## Minimum optical phonon frequency, elastic constant C33, elastic constant C44 and shear modulus across crystals that contain carbon

The table lists the minimum optical phonon frequency, elastic constant C33, elastic constant C44 and shear modulus of 8 crystals that contain carbon, calculated with PET-OMAD-S in UPET.

```
crystal     structure  min. optical phonon at Γ (cm⁻¹)  C33 (GPa)  C44 (GPa)  shear modulus (GPa)
Ta5C6        P6_3/mcm                             96.2      413.2      149.6               149.07
Ti3Mo3C2O4      P-3m1                             71.0      413.2      114.4               100.11
HfTaNb2C4       I-4m2                            135.1      584.3      113.3               152.34
Zr6CN3             R3                            143.0      362.1      101.3               109.16
Si3Pb2C5          R3m                             43.1      347.4       61.8                86.57
VWSi2C4          P3m1                             82.5      418.4       44.0                75.95
MgTl2C2         P-3m1                             43.9       56.0       12.2                16.98
Pb4CCl4        I4/mmm                           -118.7       54.4        1.6                 4.44
```

Among the crystals listed, HfTaNb2C4 has the highest shear modulus (152.34 GPa) and Pb4CCl4 the lowest (4.44 GPa). The table shows a tendency for elastic constant C44 and shear modulus to increase together: where the elastic constant C44 is higher, the shear modulus is mostly higher. The tendency does not hold for Ta5C6 and HfTaNb2C4. Although Ta5C6 has a higher elastic constant C44 (149.6 GPa, against 113.3 GPa for HfTaNb2C4), its shear modulus of 149.07 GPa is lower than the 152.34 GPa of HfTaNb2C4. In the table of phonon frequencies, a negative value denotes an imaginary frequency. Its presence indicates that the structure is not stable in this form.